The lattice parameter c and minimum direct gap of 6 crystals of the CdI2 type were calculated with CP2K 2026.2 at the LDA level and are collected in the table.

| crystal | c (Å) | minimum direct gap (eV) |
|---|---|---|
| ZrS2 | 5.634 | 1.275 |
| MgCl2 | 5.477 | 4.759 |
| SnS2 | 5.611 | 1.342 |
| MgBr2 | 5.876 | 3.630 |
| SiSe2 | 6.037 | 1.097 |
| ZrO2 | 4.472 | 4.260 |

The lattice parameter c generally runs against the minimum direct gap: where one is larger, the other is usually smaller. Compare MgCl2 and ZrO2: 4.759 eV against 4.260 eV for the minimum direct gap, but 5.477 Å against 4.472 Å for the lattice parameter c, so the lattice parameter c of MgCl2 is larger despite its larger minimum direct gap.